For 13 crystals that contain oxygen, the density, maximum zone-centre phonon frequency without LO shift and mean nearest-neighbour distance were calculated with PET-OMat-S using UPET 0.3.1, and the table gives the results.

```json
[
  {"crystal": "TaWO5 (Pmma)", "density (g/cm³)": 8.2, "max. phonon at Γ, no LO shift (cm⁻¹)": 856, "mean nearest-neighbour distance (Å)": 1.96},
  {"crystal": "Li2PtP2O7 (Imma)", "density (g/cm³)": 4.1, "max. phonon at Γ, no LO shift (cm⁻¹)": 1149, "mean nearest-neighbour distance (Å)": 1.65},
  {"crystal": "NiBiO3 (P4mm)", "density (g/cm³)": 8.7, "max. phonon at Γ, no LO shift (cm⁻¹)": 619, "mean nearest-neighbour distance (Å)": 2.03},
  {"crystal": "Li2ScGaO4 (C2/m)", "density (g/cm³)": 4.1, "max. phonon at Γ, no LO shift (cm⁻¹)": 563, "mean nearest-neighbour distance (Å)": 2.06},
  {"crystal": "Ba2LaTaO6 (Fm-3m)", "density (g/cm³)": 6.8, "max. phonon at Γ, no LO shift (cm⁻¹)": 789, "mean nearest-neighbour distance (Å)": 2.26},
  {"crystal": "ZrNb2MoO8 (Pmm2)", "density (g/cm³)": 6.4, "max. phonon at Γ, no LO shift (cm⁻¹)": 630, "mean nearest-neighbour distance (Å)": 2.13},
  {"crystal": "MgCuW2O8 (P2)", "density (g/cm³)": 7.1, "max. phonon at Γ, no LO shift (cm⁻¹)": 836, "mean nearest-neighbour distance (Å)": 1.91},
  {"crystal": "CsClO4 (F-43m)", "density (g/cm³)": 2.9, "max. phonon at Γ, no LO shift (cm⁻¹)": 1011, "mean nearest-neighbour distance (Å)": 1.79},
  {"crystal": "NaNO3 (R-3c)", "density (g/cm³)": 2.2, "max. phonon at Γ, no LO shift (cm⁻¹)": 1372, "mean nearest-neighbour distance (Å)": 1.50},
  {"crystal": "FePb2BiO6 (P4/mmm)", "density (g/cm³)": 9.0, "max. phonon at Γ, no LO shift (cm⁻¹)": 670, "mean nearest-neighbour distance (Å)": 2.18},
  {"crystal": "SrCoCO2 (P4/mmm)", "density (g/cm³)": 5.3, "max. phonon at Γ, no LO shift (cm⁻¹)": 437, "mean nearest-neighbour distance (Å)": 2.08},
  {"crystal": "SiO2 (C222_1)", "density (g/cm³)": 2.1, "max. phonon at Γ, no LO shift (cm⁻¹)": 1232, "mean nearest-neighbour distance (Å)": 1.62},
  {"crystal": "Hf2TiNbO8 (Cmm2)", "density (g/cm³)": 7.1, "max. phonon at Γ, no LO shift (cm⁻¹)": 724, "mean nearest-neighbour distance (Å)": 2.04}
]
```

The highest maximum zone-centre phonon frequency without LO shift in the table belongs to NaNO3, at 1372 cm⁻¹, and the lowest to SrCoCO2, at 437 cm⁻¹. In most pairs, the crystal with the larger mean nearest-neighbour distance has the lower maximum zone-centre phonon frequency without LO shift. The tendency fails for Ba2LaTaO6 and NiBiO3. Although Ba2LaTaO6 has the larger mean nearest-neighbour distance, 2.26 Å against 2.03 Å, its maximum zone-centre phonon frequency without LO shift of 789 cm⁻¹ is higher than the 619 cm⁻¹ of NiBiO3.